### Values of band gaps in a set of crystals that contain zirconium

For 9 crystals that contain zirconium, the band gaps were calculated with optB86b-vdW using VASP, and the results are collected below. Before the property calculations, each structure was relaxed with r2SCAN+D3(BJ). The mean atomic mass is not a calculated result but follows from the chemical formula.

```
crystal,mean atomic mass (u),band gap (eV)
ZrHf3Te3Se3S2 (Cm),109,0.0
ZrHf4Se8S2 (P3m1),100,0.3
ZrHf3Se3S5 (Cm),85,0.6
ZrBr4 (P2/c),82,2.7
ZrSeS (P6_3mc),67,0.7
ZrTaS4 (P2/m),67,0.0
Zr3TiSe4S4 (Cm),64,0.2
ZrTi3Se4S4 (Cm),57,0.0
ZrS2 (P6_3mc),52,1.0
```

Knowing the mean atomic mass of a crystal here says little about its band gap. For the 6 crystals that contain selenium, the mean band gap comes to 0.3 eV. The other crystals average 1.2 eV.